Films that contain magnesium: calculated surface energy and work function

The surface energy and work function given below for 10 films that contain magnesium were obtained from PBEsol calculations performed with Quantum ESPRESSO 7.5.

| crystal | crystal structure | film | surface energy (J/m²) | work function (eV) |
|---|---|---|---|---|
| Li4Mg(100) | C2/m | 6.8 Å | 0.592 | 3.073 |
| Mg2Sn(110) | antifluorite | 11.9 Å | 0.683 | 3.854 |
| MgFeF4(010) | Cmmm | 3.4 Å | 0.804 | 3.328 |
| Mg2Zn(001) | C2/m | 14.2 Å | 0.816 | 3.527 |
| MgAg(10-10) | R-3m | 5.2 Å | 0.877 | 4.054 |
| MgZn2(10-10) | P6_3/mmc | 8.9 Å | 0.930 | 3.949 |
| MgAl4(010) | P-1 | 4.7 Å | 1.045 | 4.258 |
| Mg4Ni3(001) | C2/m | 16.0 Å | 1.240 | 3.902 |
| MgZrInRu(110) | P4mm | 4.6 Å | 1.373 | 4.148 |
| MgZr3(111) | Cu3Au type | 5.1 Å | 1.569 | 4.018 |

As a rule, though not in every case, the surface energy is higher for crystals whose work function is larger. MgAg(10-10) and Mg4Ni3(001) depart from this trend: MgAg(10-10) has the larger work function (4.054 eV against 3.902 eV), yet its surface energy is lower (0.877 J/m² against 1.240 J/m²). The same departure from the trend is seen for MgAl4(010) and MgZr3(111): the work function is larger for MgAl4(010) (4.258 eV) than for MgZr3(111) (4.018 eV), but the surface energy of MgAl4(010) (1.045 J/m²) is lower than that of MgZr3(111) (1.569 J/m²). MgAg(10-10) and MgZr3(111) have almost the same work function (4.054 eV and 4.018 eV) but clearly different values of surface energy (0.877 J/m² and 1.569 J/m²).